Net spin moment per atom and formation energy of crystals that contain niobium

Below are 11 crystals that contain niobium with their net spin moment per atom and formation energy. All values were calculated in VASP at the PBE level.

```json
[
  {"crystal": "Li2NbFe3O8 (R-3m)", "net moment per atom (μB)": 1.00, "formation energy (eV/atom)": -1.739},
  {"crystal": "TaNbCr2O8 (C222)", "net moment per atom (μB)": 0.50, "formation energy (eV/atom)": -2.409},
  {"crystal": "SrNbCrPbO6 (F-43m)", "net moment per atom (μB)": 0.30, "formation energy (eV/atom)": -2.343},
  {"crystal": "TaNb3Co8 (R3m)", "net moment per atom (μB)": 0.12, "formation energy (eV/atom)": -0.177},
  {"crystal": "Nb4Cr2Si5 (Ibam)", "net moment per atom (μB)": 0.06, "formation energy (eV/atom)": -0.523},
  {"crystal": "NbCr2Ru3B3 (Pmma)", "net moment per atom (μB)": 0.05, "formation energy (eV/atom)": -0.337},
  {"crystal": "Nb9Ni4Ge (I4/mcm)", "net moment per atom (μB)": 0.00, "formation energy (eV/atom)": -0.214},
  {"crystal": "Nb3GaCo2 (Fd-3m)", "net moment per atom (μB)": 0.00, "formation energy (eV/atom)": -0.185},
  {"crystal": "NbCoB2 (Pnma)", "net moment per atom (μB)": 0.00, "formation energy (eV/atom)": -0.612},
  {"crystal": "Ta6NbNi6C8 (P6/m)", "net moment per atom (μB)": 0.00, "formation energy (eV/atom)": 0.038},
  {"crystal": "NbFeB (Fmmm)", "net moment per atom (μB)": 0.00, "formation energy (eV/atom)": -0.172}
]
```

Range of formation energy: from −2.409 eV/atom for TaNbCr2O8 up to 0.038 eV/atom for Ta6NbNi6C8. On the whole, crystals with a higher formation energy have a smaller net spin moment per atom, though not without exception.

TaNb3Co8 goes against this: its formation energy is higher than that of NbCoB2 (−0.177 eV/atom against −0.612 eV/atom), yet its net spin moment per atom of 0.12 μB is larger than the 0.00 μB of NbCoB2. Mean formation energy: −2.164 eV/atom for the 3 crystals that contain oxygen, −0.273 eV/atom for the rest.